### Crystals that contain platinum: calculated net spin moment per atom, density of states near the Fermi level, density and volume per atom

The following table gives the net spin moment per atom, density of states near the Fermi level, density and volume per atom of 10 crystals that contain platinum, as calculated with PBEsol in SIESTA.

\begin{tabular}{lrrrrr}
\hline
crystal & structure & net moment per atom (μB) & DOS within 0.2 eV of the Fermi level (states/eV per atom) & density (g/cm³) & volume per atom (Å³) \\
\hline
Co3Pt2 & C2/m & 1.202 & 1.0 & 15.084 & 12.48 \\
FeNiPdPt & Pmmm & 1.168 & 0.8 & 13.220 & 13.06 \\
Co3Cu3Pt2 & P4mm & 0.726 & 0.9 & 13.029 & 12.07 \\
MgTiPt2 & P4/mmm & 0.083 & 0.6 & 12.598 & 15.23 \\
Fe2CoPt & I4/mmm & 1.819 & 1.0 & 12.459 & 12.19 \\
Co3NiPdPt & Pmm2 & 1.141 & 1.2 & 12.312 & 12.07 \\
CoNi2PtB2 & Fmm2 & 0.154 & 0.6 & 11.502 & 9.46 \\
AlCoNiPt & Pmmm & 0.434 & 1.0 & 11.452 & 12.31 \\
Mn2FeCu4Pt & Pmm2 & 1.300 & 0.6 & 10.380 & 12.30 \\
CoCu4Pt & R-3m & 0.283 & 1.1 & 9.825 & 14.32 \\
\hline
\end{tabular}

The density did not follow the net spin moment per atom in any recognizable way among these crystals. The net spin moment per atom was largest for Fe2CoPt, at 1.819 μB, and smallest for MgTiPt2, at 0.083 μB.